## Crystals of space group Imma: band gap, shear modulus, formation energy and volume per atom

We calculated the band gap, shear modulus, formation energy and volume per atom of 11 crystals of space group Imma with PBE, using the unnamed code. The results are shown in the table below.

```
crystal	band gap (eV)	shear modulus (GPa)	formation energy (eV/atom)	volume per atom (Å³)
SnSeS	0.4	22	-0.3523	26.3
ZrSnS4	0.3	22	-0.9049	24.5
MgAlInS4	1.7	29	-0.9938	21.1
ZnCdSiS4	0.6	25	-0.5006	19.9
Cd2AgCCl	1.0	22	0.2694	19.0
GaInCdO4	1.1	50	-1.5092	13.1
ScInN2	0.6	106	-0.7273	12.3
MgZnSnO4	0.9	56	-1.8071	11.8
ScZnGaO4	2.6	71	-2.2965	11.5
In2SiGeO7	1.3	81	-1.8351	10.4
YAlO3	4.4	98	-3.2739	10.4
```

As a rule, crystals with a higher shear modulus have a smaller volume per atom, though the rule does not hold in every case. We can see an exception when we compare MgAlInS4 with Cd2AgCCl. MgAlInS4 has the higher shear modulus (29 GPa against 22 GPa), and yet its volume per atom of 21.1 Å³ is larger than the 19.0 Å³ of Cd2AgCCl. It helps to compare groups. Among the 4 crystals that contain sulfur, the volume per atom averages 22.9 Å³, whereas the remaining crystals average 12.6 Å³. Keep in mind that PBE usually gives band gaps that are smaller than measured band gaps.